We calculate the band gap on the k-point mesh and net spin moment per atom of 9 crystals of space group Cc. We use r2SCAN and run the calculations in VASP 6.6.1. The table below shows the results. PBE+U provides the relaxed structures. The calculations here start from them. Zero stands for any gap under 0.1 eV. We list the mean atomic mass for comparison. It comes from the formula, not from the calculations.

```
crystal,gap on the k-point mesh (eV),mean atomic mass (u),net moment per atom (μB)
CoAg4O3,0.00,67.3,0.38
SrV2GeO6,0.32,35.8,0.40
V3Pd2O9,0.32,36.4,0.07
SrCoAgF6,0.33,40.9,0.44
Nb2Zn2Fe2O9,0.53,38.2,0.53
Ca2InCoO5,0.66,37.1,0.00
CsVSe2O6,0.70,43.8,0.20
Sr3MnO4F,1.23,44.5,0.44
Ba3SrCo2O6,1.52,59.5,0.00
```

We find no clear link between the band gap on the k-point mesh and the net spin moment per atom in these crystals.